# Elastic constant C13, longitudinal speed of sound, elastic constant C44 and elastic constant C33 for crystals of space group P-42_1m

The table lists 9 crystals of space group P-42_1m with their elastic constant C13, longitudinal speed of sound, elastic constant C44 and elastic constant C33, calculated with PBEsol in VASP.

| crystal | C13 (GPa) | longitudinal speed of sound (km/s) | C44 (GPa) | C33 (GPa) |
|---|---|---|---|---|
| BaTe3 | 24.39 | 3.04 | 30.0 | 46 |
| BaSe3 | 21.68 | 3.41 | 29.1 | 54 |
| BaTeS2 | 19.32 | 3.93 | 34.7 | 70 |
| BaS3 | 24.59 | 4.30 | 29.8 | 66 |
| MgSb2O6 | 106.04 | 6.79 | 75.4 | 296 |
| HfGeO4 | 155.87 | 6.86 | 117.1 | 477 |
| GeSnO4 | 151.38 | 7.26 | 105.1 | 465 |
| ZrGeO4 | 153.50 | 7.89 | 107.4 | 455 |
| SnSiO4 | 159.82 | 8.26 | 125.4 | 549 |

Where the elastic constant C33 is higher, the longitudinal speed of sound is mostly higher too. Against the tendency, the longitudinal speed of sound of HfGeO4 is lower than that of ZrGeO4 (6.86 km/s against 7.89 km/s), although HfGeO4 has the higher elastic constant C33 (477 GPa against 455 GPa). In the series BaS3 4.30 km/s, BaSe3 3.41 km/s, BaTe3 3.04 km/s, one element is replaced by the next one down its group, and the longitudinal speed of sound falls at each step. Of all entries, the longitudinal speed of sound is highest for SnSiO4, at 8.26 km/s, and lowest for BaTe3, at 3.04 km/s.